Crystals of three elements and their computed bulk modulus, density, elastic constant C11 and density of states near the Fermi level

Below are bulk modulus, density, elastic constant C11 and density of states near the Fermi level of 16 crystals of three elements. They come from PBEsol calculations run in Quantum ESPRESSO 7.5.

| crystal | structure | bulk modulus (GPa) | density (g/cm³) | C11 (GPa) | DOS within 0.2 eV of the Fermi level (states/eV per atom) |
|---|---|---|---|---|---|
| Li2MgIn | Heusler | 33.2 | 3.49 | 45 | 0.3 |
| Mg3GaAs | Pm-3m | 38.8 | 2.94 | 81 | 0.6 |
| YCu2Pb | Heusler | 87.0 | 9.58 | 114 | 0.3 |
| LaAl3Ag2 | P6/mmm | 92.9 | 6.22 | 155 | 0.3 |
| CuAuSn | I4/mmm | 110.4 | 11.85 | 144 | 0.3 |
| ScInAu2 | Heusler | 121.2 | 12.35 | 133 | 0.4 |
| CaRu2P2 | I4/mmm | 124.6 | 6.46 | 312 | 0.3 |
| MnPtAs | half-Heusler | 141.4 | 10.38 | 155 | 0.3 |
| TiNiSi | P-62m | 187.9 | 5.83 | 306 | 0.6 |
| YCuO3 | cubic perovskite | 203.5 | 6.39 | 379 | 0.2 |
| LiTiO2 | P4/mmm | 211.4 | 4.26 | 314 | 0.3 |
| CoMoSi | half-Heusler | 224.2 | 7.36 | 345 | 1.3 |
| TaNbMo2 | P4/mmm | 242.6 | 11.89 | 415 | 0.6 |
| TaNbC | P3m1 | 254.6 | 11.55 | 465 | 0.3 |
| Al2W3Mo3 | R32 | 255.9 | 12.35 | 436 | 0.4 |
| TiRu6Mo | P4/mmm | 297.3 | 11.29 | 433 | 1.2 |

Crystals with a higher elastic constant C11 mostly have a higher bulk modulus as well. One exception involves LaAl3Ag2 and ScInAu2. Of the two, LaAl3Ag2 has the higher elastic constant C11, 155 GPa to 133 GPa. Its bulk modulus, at 92.9 GPa, is lower than the 121.2 GPa of ScInAu2. The 4 crystals that contain molybdenum have a mean elastic constant C11 of 407 GPa. The others average 217 GPa.